# Table of maximum zone-centre phonon frequency without LO shift, elastic constant C33, Poisson's ratio and longitudinal speed of sound for crystals that contain phosphorus

The table below gives the maximum zone-centre phonon frequency without LO shift, elastic constant C33, Poisson's ratio and longitudinal speed of sound of 8 crystals that contain phosphorus, calculated with PET-OMAD-S in UPET.

<table>
<tr><th>crystal</th><th>max. phonon at Γ, no LO shift (cm⁻¹)</th><th>C33 (GPa)</th><th>Poisson's ratio</th><th>longitudinal speed of sound (km/s)</th></tr>
<tr><td>GaIn2P3 (I-4m2)</td><td>336</td><td>101.72</td><td>0.2873</td><td>5.0</td></tr>
<tr><td>BaCd2P2 (P-3m1)</td><td>254</td><td>86.87</td><td>0.2537</td><td>4.1</td></tr>
<tr><td>BaNaP (P-62m)</td><td>200</td><td>67.68</td><td>0.2735</td><td>3.9</td></tr>
<tr><td>Ga8SbP5N2 (R3m)</td><td>595</td><td>174.44</td><td>0.3092</td><td>5.3</td></tr>
<tr><td>VPO4 (I4_1/a)</td><td>930</td><td>263.34</td><td>0.3438</td><td>8.0</td></tr>
<tr><td>KRh2P2 (I4/mmm)</td><td>374</td><td>51.99</td><td>0.2255</td><td>4.5</td></tr>
<tr><td>Ta2PC (P6_3/mmc)</td><td>638</td><td>376.12</td><td>0.2612</td><td>5.7</td></tr>
<tr><td>In5Sb2P3 (I-4m2)</td><td>295</td><td>71.91</td><td>0.3144</td><td>4.0</td></tr>
</table>

Of the crystals listed, VPO4 has the highest longitudinal speed of sound (8.0 km/s) and BaNaP the lowest longitudinal speed of sound (3.9 km/s). Where the maximum zone-centre phonon frequency without LO shift is higher, the longitudinal speed of sound is generally higher too. KRh2P2 is an exception: its maximum zone-centre phonon frequency without LO shift is higher than that of GaIn2P3 (374 cm⁻¹ against 336 cm⁻¹), yet its longitudinal speed of sound is lower (4.5 km/s against 5.0 km/s).